### Calculated density of states near the Fermi level and work function for films with (0001) faces

I ran LDA calculations in CP2K for 7 films with (0001) faces, and the table gives the resulting density of states near the Fermi level and work function. The structures were not relaxed in these runs, as that had already been done with PBEsol.

```
crystal          crystal structure                     film  DOS within 0.2 eV of the Fermi level (states/eV per atom)  work function (eV)
La(0001)                  P6_3/mmc                    8.8 Å                                                       1.76                3.44
CrSn2(0001)                 P6_422                    5.0 Å                                                       0.57                4.38
AlMoSi(0001)                P3_212                    8.8 Å                                                       0.66                4.44
Ge3Sn2Pb3(0001)                  –  11 Å, Ge at the surface                                                       0.51                4.52
Ti3Sn(0001)               P6_3/mmc                    9.4 Å                                                       1.47                4.55
Zr(0001)                       hcp                   10.2 Å                                                       1.55                4.60
VSi2(0001)                  P6_222                    4.2 Å                                                       0.80                4.73
```

Across these crystals, knowing the density of states near the Fermi level told little about the work function. The smallest work function belonged to La(0001) (3.44 eV) and the largest work function to VSi2(0001) (4.73 eV).